# Computed Fermi velocity, minimum optical phonon frequency and density of states near the Fermi level for a set of crystals of space group P4/mmm

This entry collects Fermi velocity, minimum optical phonon frequency and density of states near the Fermi level for 14 crystals of space group P4/mmm. The values come from LDA calculations carried out in SIESTA 5.4.2.

| crystal | mean Fermi velocity (×10⁵ m/s) | min. optical phonon at Γ (cm⁻¹) | DOS within 0.2 eV of the Fermi level (states/eV per atom) |
|---|---|---|---|
| MnFe2Co | 2.950 | 98 | 1.5 |
| Co2NiSn | 1.516 | 130 | 1.4 |
| Mn2FeNi | 2.075 | 215 | 1.3 |
| Ta3Mo | 5.666 | 129 | 1.1 |
| RuW | 6.271 | 149 | 0.9 |
| TaCo2Ir | 3.222 | 130 | 0.8 |
| TiAlRh2 | 3.060 | 114 | 0.8 |
| NiAu2Sn | 5.071 | 35 | 0.6 |
| V2CN | 4.773 | 215 | 0.6 |
| Al2CoRu | 3.786 | 184 | 0.6 |
| NiPd2Sn | 1.752 | 117 | 0.4 |
| TiAlIr2 | 5.101 | 97 | 0.4 |
| LiZn | 11.043 | 415 | 0.3 |
| CaCuO2 | 6.749 | 121 | 0.2 |

Of the crystals listed, LiZn has the highest minimum optical phonon frequency (415 cm⁻¹) and NiAu2Sn the lowest (35 cm⁻¹). The Fermi velocity and the minimum optical phonon frequency do not appear to be related in any consistent way here.